### Calculated band gap and effective electron mass of crystals that contain scandium

The table lists the band gap and effective electron mass of 8 crystals that contain scandium, calculated with SCAN in VASP 6.6.1. The calculations start from structures that had already been relaxed with r2SCAN. The column for mean atomic mass is derived from the formula rather than from the calculations.

| crystal | structure | band gap (eV) | mean atomic mass (u) | electron mass (mₑ) |
|---|---|---|---|---|
| Sc4Al3N7 | R3m | 0.7 | 25.6 | 0.40 |
| YSc2In2N5 | Amm2 | 1.0 | 47.8 | 0.34 |
| Y2Sc3Al3N8 | Cm | 1.3 | 31.6 | 0.49 |
| Sc5In2N7 | C2/m | 1.3 | 39.5 | 0.42 |
| ScAl4InN6 | C2/m | 2.9 | 29.3 | 0.60 |
| LaScO3 | P3m1 | 3.0 | 46.4 | 1.72 |
| ScTaO4 | Cmc2_1 | 4.0 | 48.3 | 2.04 |
| ScHf2TaO8 | I-4 | 4.2 | 59.2 | 1.74 |

Of the crystals in the table, ScHf2TaO8 has the largest band gap at 4.2 eV, and Sc4Al3N7 has the smallest, at 0.7 eV. Crystals with a larger effective electron mass tend to have a larger band gap as well. Sc4Al3N7 and YSc2In2N5 go against this tendency. The effective electron mass of Sc4Al3N7 is larger (0.40 mₑ against 0.34 mₑ), while its band gap is smaller: 0.7 eV against 1.0 eV. On average, the band gap is 3.7 eV for the 3 crystals that contain oxygen and 1.4 eV for the rest.